**Distance to the site's neighbours, substitution energy and change in volume per atom of point defects in crystals that contain tin, calculated values**

For 8 point defects in crystals that contain tin, the distance to the site's neighbours, substitution energy and change in volume per atom were computed with HSE06 in the unnamed code. The table shows them.

```
crystal,crystal structure,defect,mean distance to neighbours (Å),substitution energy (eV),change in volume (%)
Sn3PbTe4,Cmmm,"As-doped, cell of 32 atoms",2.97,0.940,-2.2
ZnIn2SnAs4,I-42m,"P-doped, cell of 32 atoms",2.53,0.069,-0.7
ZnHgSn2Sb4,I-4,"Fe-doped, cell of 32 atoms",2.68,1.231,-1.6
CuSn,NiAs type,"Au-doped, cell of 32 atoms",2.76,-0.282,1.4
Ti2Sn,P6_3/mmc,"Sb-doped, cell of 36 atoms",2.91,-0.143,0.0
Ag4SnBi,F-43m,"In-doped, cell of 24 atoms",3.33,-0.141,-1.3
CdSnP2,I-42d,"Ag-doped, cell of 32 atoms",2.50,1.598,-0.7
SnS,Pnma,"Re-doped, cell of 32 atoms",2.38,3.315,-1.0
```

- In most cases, the crystal with the higher substitution energy has the smaller distance to the site's neighbours.
- Compare As-doped Sn3PbTe4 with Au-doped CuSn: substitution energy 0.940 eV against -0.282 eV, distance to the site's neighbours 2.97 Å against 2.76 Å. The substitution energy of As-doped Sn3PbTe4 is higher, and still its distance to the site's neighbours is larger.
- Re-doped SnS has the highest substitution energy in the table (3.315 eV). The lowest substitution energy belongs to Au-doped CuSn (-0.282 eV).

The defects are neutral, and their energies are for atoms exchanged with the pure elements.